### Mean nearest-neighbour distance and surface energy of films with (10-10) faces that contain carbon

We calculated the mean nearest-neighbour distance and surface energy of 13 films with (10-10) faces that contain carbon with PET-OMat-S, using UPET, and collected the results in the table.

```
crystal         crystal structure    film  mean nearest-neighbour distance (Å)  surface energy (J/m²)
WMoC2(10-10)                P-3m1  10.1 Å                               2.1475                   2.20
Ti2CN(10-10)                P-3m1  10.4 Å                               2.1033                   2.25
SiC(10-10)              NiAs type   5.0 Å                               1.9637                   2.37
NbVC2(10-10)                 R-3m   3.6 Å                               2.0490                   2.46
TiMoC2(10-10)                R-3m   3.5 Å                               2.0375                   2.48
Zr3CN2(10-10)               P-3m1   8.5 Å                               2.1601                   2.52
ScVC2(10-10)                 R-3m   5.3 Å                               1.9062                   2.57
Ta2GaC(10-10)            P6_3/mmc  10.7 Å                               2.2995                   2.72
Nb2C(10-10)             CdI2 type  13.5 Å                               2.1755                   2.76
Zr2TaC3(10-10)              P-3m1   8.4 Å                               2.1702                   3.06
V2C(10-10)              CdI2 type  12.4 Å                               2.0042                   3.16
ZrTa2C3(10-10)              P-3m1   5.5 Å                               2.0437                   3.33
ZrHfC2(10-10)                R-3m   4.7 Å                               2.1577                   3.60
```

The surface energy ranges from 2.20 J/m² for WMoC2(10-10) up to 3.60 J/m² for ZrHfC2(10-10). Sorting by mean nearest-neighbour distance does not sort the crystals by surface energy in any clear way, so the two seem unrelated in this table.